The table lists the longitudinal speed of sound and density of 11 crystals of space group Cm that contain selenium, calculated with PET-OMat-S in UPET.

```
crystal      longitudinal speed of sound (km/s)  density (g/cm³)
Ru3Te5Se                                  4.339             8.05
Ta3Te5Se                                  3.388             9.08
Nb3Te5Se                                  4.002             7.23
MnCdSe2                                   3.588             4.87
ZnIn2TeSe3                                3.110             5.16
MgZn3Se4                                  4.281             4.55
Mg5SeS4                                   5.780             2.29
NbBiSe4                                   1.937             5.90
TaBiSe4                                   1.984             6.56
Ge5SnTe4Se2                               3.061             5.73
Ag4TeSe3S2                                3.386             6.70
```

Among the listed crystals, the density of Ta3Te5Se is highest and that of Mg5SeS4 is lowest, with 9.08 g/cm³ and 2.29 g/cm³ respectively. In this table, the longitudinal speed of sound does not follow the density in any clear way. Of the crystals listed, 6 contain tellurium. Their mean density is 6.99 g/cm³, against 4.83 g/cm³ for the remaining entries.